Band gaps for a set of crystals that contain iodine

This table holds calculated band gaps for 7 crystals that contain iodine. The calculations used RPBE and were run in Elk 10.4.9. Before these calculations, all structures had been relaxed with PBEsol. The atomic mass column is taken from the formula. It was not calculated.

<table>
<tr><th>crystal</th><th>band gap (eV)</th><th>mean atomic mass (u)</th></tr>
<tr><td>Cs2IBr (Heusler)</td><td>4.585</td><td>118.16</td></tr>
<tr><td>K2IBr (P4/mmm)</td><td>4.488</td><td>71.25</td></tr>
<tr><td>KI (rock salt)</td><td>4.330</td><td>83.00</td></tr>
<tr><td>TlI (CsCl type)</td><td>1.545</td><td>165.64</td></tr>
<tr><td>Cd2PI (R3m)</td><td>0.277</td><td>95.67</td></tr>
<tr><td>AuAsPI (Pmm2)</td><td>0.000</td><td>107.44</td></tr>
<tr><td>AgAsPI (Pmm2)</td><td>0.000</td><td>85.17</td></tr>
</table>

The mean atomic mass does not follow the band gap in any clear way in these data. The mean band gap is 0.092 eV for crystals that contain phosphorus, of which there are 3. For the rest it is 3.737 eV. RPBE usually gives band gaps smaller than measured values.